### Computed defect formation energy, maximum gap near the Fermi level and maximum shift of a host atom across point defects in crystals that contain aluminium

For 10 point defects in crystals that contain aluminium, the defect formation energy, maximum gap near the Fermi level and maximum shift of a host atom were calculated with LDA using VASP, and the results are collected in the following table.

\begin{tabular}{lrrrrr}
\hline
crystal & crystal structure & defect & defect formation energy (eV) & max. gap near the Fermi level (eV) & max. shift of a host atom (Å) \\
\hline
Al2In2As3P & R3m & O interstitial, cell of 33 atoms & -2.2 & 0.69 & 0.43 \\
Al3GaO6 & R3 & Al vacancy (site 3 of 3), cell of 39 atoms & 13.0 & 4.88 & 0.21 \\
Al6As5P & P3m1 & P-on-As antisite (site 4 of 5), cell of 36 atoms & -0.3 & 1.27 & 0.06 \\
Zn2Al3GaO8 & Cm & Zn vacancy (site 2 of 2), cell of 27 atoms & 6.2 & 2.75 & 0.12 \\
AlBAs2 & R3m & As vacancy (next to 1 B), cell of 27 atoms & 1.5 & 0.51 & 0.47 \\
GaAlP2 & P-4m2 & P vacancy (next to 4 Al), cell of 31 atoms & 4.1 & 0.76 & 0.22 \\
Al7GaN8 & Cm & N vacancy (site 2 of 8), cell of 31 atoms & 4.9 & 1.99 & 0.13 \\
Al2InN3 & Cm & N vacancy (site 3 of 6), cell of 35 atoms & 4.9 & 2.21 & 0.23 \\
ZnAl2O4 & spinel & Li interstitial, cell of 29 atoms & 2.8 & 4.19 & 0.30 \\
Al4GaAs5 & Imm2 & Ga interstitial, cell of 31 atoms & 2.8 & 1.03 & 0.18 \\
\hline
\end{tabular}

The Al vacancy in Al3GaO6 has the largest maximum gap near the Fermi level in the table, 4.88 eV, and the As vacancy in AlBAs2 the smallest maximum gap near the Fermi level, 0.51 eV. Where the maximum gap near the Fermi level is larger, the defect formation energy is mostly higher too. An exception to the tendency is found in the Li interstitial in ZnAl2O4 and the N vacancy in Al7GaN8, where the maximum gap near the Fermi level is larger for the Li interstitial in ZnAl2O4 (4.19 eV versus 1.99 eV) while the defect formation energy of the Li interstitial in ZnAl2O4 is lower (2.8 eV versus 4.9 eV). Taken on their own, the 3 crystals that contain oxygen give a mean maximum gap near the Fermi level of 3.94 eV, against 1.21 eV for the rest. In what follows, defects are neutral, and each energy assumes that atoms are exchanged with the pure elements.